Calculations with PBEsol in SIESTA gave the band gaps shown here. The set covers 8 crystals of space group R-3c. The input structures had been relaxed with r2SCAN first. Mean atomic mass is a property of the formula, not an output of the calculations.

| crystal | band gap (eV) | mean atomic mass (u) |
|---|---|---|
| ScNiO3 | 0.0 | 30.33 |
| NiBiO3 | 0.0 | 63.13 |
| Ti2O3 | 0.0 | 28.75 |
| WO3 | 0.9 | 57.96 |
| InBO3 | 2.8 | 34.73 |
| GaBO3 | 4.1 | 25.71 |
| AlBO3 | 5.8 | 17.16 |
| Al2O3 | 6.2 | 20.39 |

One element changes down a group: AlBO3 5.8 eV, GaBO3 4.1 eV, InBO3 2.8 eV. The band gap falls at each step. In most cases, where the mean atomic mass is higher, the band gap is smaller.

The trend fails for WO3 against ScNiO3. Mean atomic mass: 57.96 u and 30.33 u. Band gap: 0.9 eV and 0.0 eV. The band gap of WO3 is larger despite the higher mean atomic mass. The 3 crystals that contain boron have a mean band gap of 4.2 eV. The rest average 1.4 eV.